Band gap and elastic constant C12 across crystals that contain oxygen

Each row is one of 6 crystals that contain oxygen, with its band gap and elastic constant C12 as calculated with PBE in VASP.

| crystal | band gap (eV) | C12 (GPa) |
|---|---|---|
| Ba2YbSbO6 (Fm-3m) | 3.2 | 70.80 |
| CaHfO3 (cubic perovskite) | 3.7 | 71.57 |
| LiYSeO (P3m1) | 1.5 | 77.68 |
| RuPbO3 (cubic perovskite) | 0.0 | 119.94 |
| NiO (R-3m) | 0.9 | 140.58 |
| WO2 (rutile) | 0.0 | 316.47 |

As a rough rule in this table, a larger band gap goes along with a lower elastic constant C12, with some exceptions. Not every pair fits. With 3.7 eV, CaHfO3 has a larger band gap than Ba2YbSbO6 (3.2 eV), and still its elastic constant C12 of 71.57 GPa is higher than that of Ba2YbSbO6, 70.80 GPa.